The following values of the gap between filled and empty levels and maximum shift of a host atom refer to 7 point defects in crystals that contain gallium and were obtained from r2SCAN calculations performed with the unnamed code.

```
crystal     crystal structure                                            defect  gap between filled and empty levels (eV)  max. shift of a host atom (Å)
Sc2AlGaN4                 I-4                  N interstitial, cell of 33 atoms                                     0.667                           0.62
Ba2NbGaO6              P4/mmm               Nb-on-Ga antisite, cell of 40 atoms                                     0.000                           0.10
Li3AlGa2O6                 Cm         O vacancy (site 2 of 4), cell of 35 atoms                                     2.119                           0.36
AlGaInSb3                  Cm               Ga-on-In antisite, cell of 36 atoms                                     0.624                           0.14
Ga6SbAsP4                C222  As-on-P antisite (site 2 of 2), cell of 48 atoms                                     1.161                           0.07
Mg2Al3GaO8                 Cm        Al vacancy (4-fold site), cell of 55 atoms                                     0.127                           0.31
Ga6Sb3As2P                 Cm        Ga vacancy (site 6 of 6), cell of 23 atoms                                     0.000                           0.51
```

The values of the gap between filled and empty levels and of the maximum shift of a host atom appear largely unrelated in the present selection.